### Exercise: change in volume per atom and distance to the site's neighbours across point defects in crystals that contain zirconium

Using MACE with MACE-MPA-0+D3(BJ), change in volume per atom and distance to the site's neighbours were computed for 16 point defects in crystals that contain zirconium, and these values make up the table below.

```
crystal	crystal structure	defect	change in volume (%)	mean distance to neighbours (Å)
ZrS3	P2_1/m	N-doped, +2% biaxial strain in the (001) plane, cell of 32 atoms	-1.0	1.729
K2ZrO3	Pnma	Ca-doped, cell of 24 atoms	2.5	2.525
ZrHfTi2O8	Cmm2	Cl-doped, cell of 24 atoms	5.7	2.485
ZrSiC2	P6_3mc	25% Sc	-1.0	2.143
Zr3HfO8	P-42m	8.33% Y	1.2	2.257
ZrSeS	P3m1	Bi-doped, cell of 27 atoms	0.6	3.107
BaZr2SnO6	Pmm2	Al-doped, cell of 40 atoms	0.3	1.886
Ce2ZrS6	P-3m1	La-doped, cell of 36 atoms	0.4	2.909
ZrHfSe4	P-3m1	Sb-doped, cell of 24 atoms	-0.6	2.933
ZrTiI2N2	Pmm2	Se-doped, cell of 24 atoms	-0.8	2.674
ZrSn2SeS5	P3m1	20% As	2.2	2.746
Ba2ZrHfO6	P4/mmm	16.7% N	1.0	2.125
Zr2Hf2Se5S3	P3m1	6.67% Cl	-0.3	2.674
ZrHf3Se8	P2/m	Sb-doped, cell of 24 atoms	-0.5	2.950
ZrSe2	CdI2 type	Al-doped, cell of 27 atoms	-0.4	2.591
ZrO2	P4_2/nmc	Na-doped, cell of 24 atoms	1.1	2.361
```

Plotted against each other, change in volume per atom and distance to the site's neighbours would show no clear trend in this table. Averaged over the 6 crystals that contain oxygen, the change in volume per atom comes to 2.0 %, compared with -0.1 % for the rest.